The density, lattice parameter a and band gap of crystals of space group P3m1 that contain bromine

This table gives calculated density, lattice parameter a and band gap for 11 crystals of space group P3m1 that contain bromine. The method is PBE+D3(BJ), and the program is Quantum ESPRESSO. The mean atomic mass is not a calculated result. It follows directly from the formula.

| crystal | density (g/cm³) | a (Å) | mean atomic mass (u) | band gap (eV) |
|---|---|---|---|---|
| CuAu2Br2Cl | 8.747 | 3.714 | 108.8 | 0.0 |
| SnBiBr | 6.774 | 4.503 | 135.9 | 0.0 |
| InAuAsBr | 6.418 | 4.345 | 116.7 | 0.0 |
| Pb2I3Br | 6.026 | 4.521 | 145.8 | 2.2 |
| Cd2AsBr | 5.062 | 4.480 | 94.9 | 0.0 |
| Sn2I3Br | 5.015 | 4.425 | 116.3 | 1.7 |
| Zn2PBr | 4.322 | 3.975 | 60.4 | 0.0 |
| MgIBr | 4.274 | 3.984 | 77.0 | 3.2 |
| Li2CuBr2Cl | 4.146 | 3.745 | 45.4 | 2.2 |
| Mg2IBr3 | 4.077 | 3.907 | 69.2 | 3.0 |
| Na2CuBr2Cl | 3.860 | 3.967 | 50.8 | 1.6 |

Of all entries, Pb2I3Br shows the largest lattice parameter a and CuAu2Br2Cl the smallest lattice parameter a. There is a tendency for the lattice parameter a to be larger in crystals whose mean atomic mass is higher.

CuAu2Br2Cl and Zn2PBr go against the tendency. With 108.8 u against 60.4 u, the mean atomic mass of CuAu2Br2Cl is higher, while its lattice parameter a, 3.714 Å, is smaller than that of Zn2PBr, 3.975 Å. Averaged over the 3 crystals that contain chlorine, the lattice parameter a is 3.809 Å. For the remaining crystals it is 4.268 Å.